### Crystals of space group Cmmm that contain platinum: lattice parameter c and lattice parameter b

Calculations with LDA in GPAW supplied the lattice parameter c and lattice parameter b for the 6 crystals of space group Cmmm that contain platinum listed here.

| crystal | c (Å) | b (Å) |
|---|---|---|
| CuPt3 | 2.709 | 7.627 |
| Pt3Rh | 2.728 | 7.717 |
| PdPt3 | 2.735 | 7.742 |
| Ag3Pt | 2.830 | 7.805 |
| CoPt3O6 | 3.139 | 9.751 |
| CrPt5 | 3.863 | 11.553 |

The ranking by lattice parameter b and the ranking by lattice parameter c coincide entry for entry. Of all the entries, CrPt5 shows the largest lattice parameter b and CuPt3 the smallest: 11.553 Å against 7.627 Å.